Values: distance to the site's neighbours and change in volume per atom of 18 point defects in crystals that contain niobium, obtained from PBEsol calculations run in VASP 6.6.1.

```
crystal    crystal structure                                           defect  mean distance to neighbours (Å)  change in volume (%)
Nb3Bi                  Pm-3n                       Cd-doped, cell of 32 atoms                            2.945                -0.303
TaNbAl6                 C2/m                       Hg-doped, cell of 24 atoms                            2.855                 1.432
NbMoN2                 P-3m1                       Mn-doped, cell of 32 atoms                            2.207                -0.304
NbN                  WC type                                          12.5% S                            2.331                 5.381
Ta3Nb2C5                R-3m                                          6.67% B                            2.250                 0.552
TaNbP2                    Pc                                         6.25% Si                            2.555                 0.300
TaNbP4                    Cm                       Sn-doped, cell of 36 atoms                            2.882                 1.413
La2TaNbO8                 C2                       As-doped, cell of 24 atoms                            2.532                 8.356
NbAl5                   R-3c                       Zn-doped, cell of 36 atoms                            2.819                -0.027
Ta3Nb3C2N                 P3                                          16.7% S                            2.326                 2.849
TiTa2NbC4               Cmmm                                          12.5% B                            2.228                 1.103
Li2NbBiO6                R-3                        W-doped, cell of 40 atoms                            1.926                 0.759
Ti2NbCN2                Immm                                            25% P                            2.385                 9.691
NbP                     Fdd2  10% S, +0.75% biaxial strain in the (110) plane                            2.526                -0.146
NbCu               NiAs type                       Sc-doped, cell of 32 atoms                            2.621                 0.709
NbMnO4                  Cmmm                        W-doped, cell of 36 atoms                            1.939                -0.163
BaSrNb2O6             P4/mmm                                          16.7% N                            2.002                 0.121
TiNbCN                  P3m1                                            25% B                            2.233                 1.581
```

These data show no clear trend of change in volume per atom with distance to the site's neighbours. As-doped La2TaNbO8 and NbP with 10% S almost match in distance to the site's neighbours (2.532 Å against 2.526 Å). Their changes in volume per atom, 8.356 % and -0.146 %, do not.